In the table, 10 crystals of four elements appear with their density of states near the Fermi level, degree of spin polarisation near the Fermi level and net spin moment per atom. Each value was calculated with PBE+U in GPAW. Before these calculations, the crystal structures had been relaxed with PBEsol.

```
crystal    structure  DOS within 0.2 eV of the Fermi level (states/eV per atom)  degree of spin polarisation (%)  net moment per atom (μB)
SrFeTeO         Cmcm                                                       0.06                            19.29                     0.995
AlRuBi2O6        R-3                                                       0.45                            78.96                     0.088
Sr2MnCoO6     P4/mmm                                                       0.47                            47.09                     0.576
CdFePb2O4       Pmmm                                                       0.09                            32.26                     0.487
CaFeSO        P6_3mc                                                       0.39                           100.00                     1.000
ScFe2BiO6       C2/m                                                       0.19                            18.91                     0.945
La2MnFeO6        R-3                                                       0.21                           100.00                     0.100
La2VCoSe6     P4/mmm                                                       0.35                            39.14                     0.235
La2VCoS6      P4/mmm                                                       0.21                            33.76                     0.216
SrCoCO2       P4/mmm                                                       0.42                            46.93                     0.263
```

On the whole, the degree of spin polarisation near the Fermi level was higher where the density of states near the Fermi level was higher. For SrCoCO2 compared with La2MnFeO6, the tendency was reversed. The density of states near the Fermi level was 0.42 states/eV per atom against 0.21 states/eV per atom, while the degree of spin polarisation near the Fermi level was 46.93 % against 100.00 %, so SrCoCO2 had the higher density of states near the Fermi level and still the lower degree of spin polarisation near the Fermi level.

Another departure appeared when Sr2MnCoO6 was compared with CaFeSO. Although Sr2MnCoO6 had a higher density of states near the Fermi level (0.47 states/eV per atom versus 0.39 states/eV per atom), the degree of spin polarisation near the Fermi level we obtained for it, 47.09 %, was lower than that of CaFeSO, which was 100.00 %. Averaged over the 5 crystals that contain iron, the density of states near the Fermi level was 0.19 states/eV per atom. The remaining crystals averaged 0.38 states/eV per atom.